The following table gives calculated values for the minimum optical phonon frequency, effective hole mass, lattice parameter a and effective electron mass of 7 crystals of space group R3m that contain carbon. The calculations were carried out in the unnamed plane-wave code with PBE.

```
crystal,min. optical phonon at Γ (cm⁻¹),hole mass (mₑ),a (Å),electron mass (mₑ)
SnC,64.7,0.180,3.595,0.070
ZrSi4C5,47.0,0.320,3.173,0.305
Al2CS,147.5,0.482,3.457,0.333
Si4GeC5,133.3,0.584,3.127,0.381
Si4SnC5,100.1,0.606,3.193,0.391
SiC,162.8,0.609,3.095,0.354
Si7SnC8,78.6,0.622,3.156,0.444
```

In most cases, a crystal whose effective electron mass is larger also has an effective hole mass that is larger. The trend does not hold for Si4GeC5 and SiC. Although the effective electron mass of Si4GeC5 is larger (0.381 mₑ compared with 0.354 mₑ), its effective hole mass of 0.584 mₑ is smaller than the 0.609 mₑ of SiC. The effective electron mass ranges from 0.070 mₑ for SnC to 0.444 mₑ for Si7SnC8.